We report the maximum shift of a host atom and defect formation energy of 18 point defects in crystals that contain vanadium, calculated at the PBE level with VASP.

```
crystal	crystal structure	defect	max. shift of a host atom (Å)	defect formation energy (eV)
VCo2MoSi2	P-4m2	V-on-Mo antisite, cell of 24 atoms	0.02	-1.1
HfVH4	R-3m	Hf-on-V antisite, cell of 24 atoms	0.13	-0.9
V3Si	Pm-3n	Si-on-V antisite, cell of 32 atoms	0.09	-0.7
VInSi2O8	I-4m2	V-on-Si antisite (site 1 of 2), cell of 36 atoms	0.08	0.1
VB2	P6/mmm	V vacancy, cell of 23 atoms	0.03	0.3
NbVC2	R-3m	V-on-Nb antisite, cell of 28 atoms	0.06	0.3
Rb4VS4	P-43m	S interstitial, cell of 37 atoms	1.14	0.4
Ta2NbVO8	Cmm2	Nb-on-Ta antisite (site 1 of 2), cell of 24 atoms	0.07	0.5
VAlC2	P3m1	Al-on-V antisite (5-fold site), cell of 32 atoms	0.09	0.9
Ta2VC3	P-3m1	V vacancy, cell of 23 atoms	0.10	4.2
NbV2N3	P-6m2	N interstitial, cell of 25 atoms	0.63	4.6
LuVO4	I4_1/a	O vacancy, cell of 23 atoms	0.24	5.0
HfNb2VC4	R3m	Nb vacancy (site 1 of 2), cell of 31 atoms	0.10	5.0
Hf2VAlO8	I-4	V-on-Hf antisite (site 1 of 2), cell of 24 atoms	0.21	5.1
Ta3VO8	Cmmm	O vacancy (site 1 of 3), cell of 23 atoms	0.21	5.7
LuVFeO4	R3m	O vacancy (next to 3 Lu and 1 V), cell of 27 atoms	0.16	6.2
Li3VO4	Pmn2_1	Li-on-V antisite, cell of 32 atoms	1.59	10.1
Ti3VO8	Pm	Ti vacancy (site 1 of 3), cell of 23 atoms	0.89	11.7
```

In broad terms, the maximum shift of a host atom tends to be larger where the defect formation energy is higher. One exception is the Nb-on-Ta antisite in Ta2NbVO8 relative to the Hf-on-V antisite in HfVH4. The defect formation energy is 0.5 eV for the Nb-on-Ta antisite in Ta2NbVO8 and -0.9 eV for the Hf-on-V antisite in HfVH4, but the maximum shift of a host atom of the Nb-on-Ta antisite in Ta2NbVO8, 0.07 Å, is smaller than the 0.13 Å of the Hf-on-V antisite in HfVH4. Another deviation concerns the O vacancy in LuVFeO4 and the S interstitial in Rb4VS4. Although the defect formation energy of the O vacancy in LuVFeO4 is higher (6.2 eV versus 0.4 eV), its maximum shift of a host atom is smaller (0.16 Å versus 1.14 Å). Energies are quoted for neutral defects, with the pure elements serving as the reference for exchanged atoms.